**Computed electronic permittivity, birefringence and entropy at 298 K in crystals of three elements**

I ran PBEsol calculations in VASP 6.6.1 for 7 crystals of three elements. The table gives the resulting electronic permittivity, birefringence and entropy at 298 K for each of them.

| crystal | electronic relative permittivity | birefringence, extraordinary less ordinary index | entropy at 298 K (J/(K·mol of atoms)) |
|---|---|---|---|
| NaLuS2 (R-3m) | 5.5 | -0.3445 | 32 |
| Ta2PbO6 (P-31m) | 5.2 | -0.1568 | 25 |
| MgZnO2 (I4_1/amd) | 4.2 | -0.0520 | 19 |
| BaBrF (P4/nmm) | 3.3 | -0.0219 | 39 |
| CsRb3I4 (Pm-3m) | 2.9 | 0.0000 | 61 |
| Na5Li3Te4 (P-43m) | 4.6 | 0.0000 | 38 |
| HfPtGe (half-Heusler) | 16.8 | 0.0000 | 35 |

I see a tendency for entropy at 298 K and birefringence to go up together, with some exceptions. There are exceptions, such as NaLuS2 and MgZnO2: NaLuS2 has the higher entropy at 298 K (32 J/(K·mol of atoms) against 19 J/(K·mol of atoms)), yet its birefringence is lower (-0.3445 against -0.0520). No crystal in the table has an entropy at 298 K above that of CsRb3I4 (61 J/(K·mol of atoms)) or below that of MgZnO2 (19 J/(K·mol of atoms)).